# Crystals that contain nitrogen: density, mean nearest-neighbour distance, formation energy and density of states near the Fermi level

The table below lists the density, mean nearest-neighbour distance, formation energy and density of states near the Fermi level of 19 crystals that contain nitrogen, all calculated with LDA in Quantum ESPRESSO 7.5.

| crystal | structure | density (g/cm³) | mean nearest-neighbour distance (Å) | formation energy (eV/atom) | DOS within 0.2 eV of the Fermi level (states/eV per atom) |
|---|---|---|---|---|---|
| RbGaCuN2 | P-4m2 | 5.0 | 2.18 | 0.062 | 0.77 |
| ZrRu2MoN2 | P4mm | 9.4 | 2.05 | -0.028 | 0.77 |
| TiRu2MoN2 | P4mm | 9.1 | 1.99 | -0.079 | 0.77 |
| RuWN2 | Pmm2 | 12.8 | 2.10 | -0.092 | 0.54 |
| NbWCN | P4/mmm | 12.2 | 2.16 | -0.473 | 0.54 |
| W2MoN3 | P-6m2 | 14.2 | 2.15 | -0.604 | 0.53 |
| Nb2Cr2CN | P4mm | 8.0 | 2.03 | -0.715 | 0.40 |
| CrMoN2 | Pmm2 | 8.4 | 2.06 | -0.816 | 0.59 |
| HfMoCN | P3m1 | 11.6 | 2.18 | -0.852 | 0.34 |
| TiTa2CN2 | Amm2 | 11.3 | 2.05 | -1.163 | 0.48 |
| VCr2N3 | P-6m2 | 7.0 | 1.99 | -1.170 | 0.62 |
| HfNb2CN2 | P3m1 | 10.4 | 2.20 | -1.373 | 0.40 |
| HfNbCN | P4/mmm | 11.2 | 2.22 | -1.381 | 0.34 |
| TiMoN2 | Pmm2 | 7.6 | 2.12 | -1.519 | 0.09 |
| TiAl3N4 | P-43m | 3.6 | 1.90 | -1.582 | 0.47 |
| HfTaNb2N4 | P2/m | 11.9 | 2.18 | -1.599 | 0.37 |
| HfN | zinc blende | 11.5 | 2.08 | -1.792 | 0.31 |
| ZrHf3N4 | Imm2 | 12.6 | 2.23 | -2.156 | 0.24 |
| Zr2Hf3N5 | R-3m | 11.6 | 2.23 | -2.198 | 0.32 |

Averaged over the 3 crystals that contain ruthenium, the density of states near the Fermi level is 0.69 states/eV per atom. For the remaining crystals the mean is 0.43 states/eV per atom. Crystals with a higher formation energy tend to have a higher density of states near the Fermi level as well, although the trend is not without exceptions. HfMoCN and TiAl3N4 show that the rule can fail. The formation energy is higher for HfMoCN (-0.852 eV/atom) than for TiAl3N4 (-1.582 eV/atom), whereas the density of states near the Fermi level is lower for HfMoCN (0.34 states/eV per atom) than for TiAl3N4 (0.47 states/eV per atom).